**Computed lattice parameter a, maximum atomic spin moment, formation energy and density across crystals of space group P3m1**

For 9 crystals of space group P3m1, lattice parameter a, maximum atomic spin moment, formation energy and density were calculated with the unnamed plane-wave code at the rVV10 level, and the results are collected below.

```
crystal     a (Å)  max. spin moment of an atom (μB)  formation energy (eV/atom)  density (g/cm³)
HfCuGe2O5    3.22                               0.1                      -1.670              5.8
Re2SeS3      3.25                               0.2                      -0.276              8.0
VRe3Se2S6    3.28                               0.6                      -0.439              7.0
ReSnSeS3     3.63                               0.6                      -0.247              6.0
VMoSe3S      3.33                               0.9                      -0.705              5.6
Ti2VSe2S4    3.44                               1.0                      -1.156              4.0
VGe2PS5      3.67                               1.6                      -0.408              3.7
VGe2BiS5     3.85                               1.8                      -0.513              4.8
Ti2CrSe2S4   3.47                               2.3                      -1.068              4.0
```

Looking across the table, lattice parameter a and maximum atomic spin moment tend to rise together, although the trend is not strict. Against this trend, ReSnSeS3 has a larger lattice parameter a than Ti2VSe2S4 (3.63 Å and 3.44 Å), but its maximum atomic spin moment of 0.6 μB is smaller than the 1.0 μB of Ti2VSe2S4. VGe2PS5 and Ti2CrSe2S4 also go against the tendency. Although the lattice parameter a of VGe2PS5 is larger (3.67 Å against 3.47 Å), its maximum atomic spin moment of 1.6 μB is smaller than the 2.3 μB found for Ti2CrSe2S4. At 3.85 Å, the lattice parameter a of VGe2BiS5 is the largest in the set, while HfCuGe2O5 comes lowest with 3.22 Å.